In the following table you will find 10 point defects in crystals that contain molybdenum together with their maximum shift of a host atom and outward shift of the neighbours. All of these numbers were calculated with r2SCAN in the unnamed code.

| crystal | crystal structure | defect | max. shift of a host atom (Å) | mean outward shift of neighbours (Å) |
|---|---|---|---|---|
| TiMo7N8 | P3m1 | Mo vacancy (site 1 of 3), cell of 31 atoms | 0.162 | 0.005 |
| Na2MoO4 | spinel | Mo vacancy, cell of 27 atoms | 0.475 | -0.475 |
| WMo8 | I4/mmm | Mo vacancy (next to 6 Mo and 2 W), cell of 26 atoms | 0.019 | -0.003 |
| Ta2Mo2AsP3 | Cm | Mo vacancy (site 1 of 2), cell of 23 atoms | 0.114 | -0.046 |
| TiMo8 | I4/mmm | Mo vacancy (next to 6 Mo and 2 Ti), cell of 26 atoms | 0.084 | -0.029 |
| K2RuMoO6 | P4/mmm | O vacancy (next to 2 Ru), cell of 29 atoms | 0.242 | 0.134 |
| MoTe2 | – | Te vacancy (site 2 of 2), sheet, cell of 35 atoms | 0.155 | 0.110 |
| ZrTi3Mo4Si8 | C2 | Ti-on-Mo antisite (next to 6 Si), cell of 32 atoms | 0.235 | 0.059 |
| Ti2IrMoSi4 | Pm | Ir-on-Mo antisite, cell of 32 atoms | 0.175 | -0.056 |
| NbAl10Mo | R-3 | Al-on-Mo antisite, cell of 48 atoms | 0.092 | 0.054 |

Knowing the maximum shift of a host atom of a crystal in this table tells me little about its outward shift of the neighbours. Of all the crystals here, the Mo vacancy in Na2MoO4 has the largest maximum shift of a host atom (0.475 Å), while the Mo vacancy in WMo8 has the smallest (0.019 Å).